I ran SevenNet-l3i5 calculations in SevenNet for 20 films with (010) faces that contain silicon, and the table collects the resulting surface energy and mean nearest-neighbour distance.

```
crystal           crystal structure    film  surface energy (J/m²)  mean nearest-neighbour distance (Å)
Si2CSO(010)                      Cc  12.3 Å                  1.082                                 1.78
TiSiO4(010)                    Cmmm  12.7 Å                  0.836                                 1.82
CoNiSi2(010)                 Pmc2_1  11.5 Å                  2.654                                 2.25
NiPdSi2(010)                 P2_1/m   5.1 Å                  1.400                                 2.29
CoAuSi2(010)                 Pmn2_1   5.5 Å                  0.843                                 2.30
Co4SiGe3(010)                    Cm   5.5 Å                  1.464                                 2.30
Co4SiGe(010)                 P2_1/m   3.7 Å                  1.966                                 2.35
Ni2Pd3PtSi3(010)               Amm2  10.6 Å                  1.550                                 2.36
NiPdSiGe(010)                Pmn2_1  11.5 Å                  0.991                                 2.38
PtSi(010)                      Pnma   3.6 Å                  1.134                                 2.43
HfVSi4(010)                    Amm2   7.1 Å                  1.976                                 2.48
W3Si5Ge(010)                   Fmm2   6.9 Å                  1.733                                 2.53
HfTiSi4(010)                   Amm2   5.4 Å                  2.019                                 2.54
HfPtSi(010)                    Pnma   3.9 Å                  1.728                                 2.54
MgSi(010)                       P-1  11.5 Å                  0.463                                 2.57
TaWSi3Ge(010)                  Amm2   6.9 Å                  1.388                                 2.60
HfTaSi(010)                    Ima2   9.5 Å                  2.373                                 2.60
W2Si3Ge(010)                   Amm2   4.6 Å                  1.226                                 2.61
WMoSi4(010)                    Cmmm  15.6 Å                  1.714                                 2.62
TiNbSi2(010)                   Immm   6.8 Å                  1.142                                 2.63
```

The highest surface energy in the table belongs to CoNiSi2(010), at 2.654 J/m², and the lowest to MgSi(010), at 0.463 J/m². There is no obvious pattern connecting the mean nearest-neighbour distance with the surface energy in this set.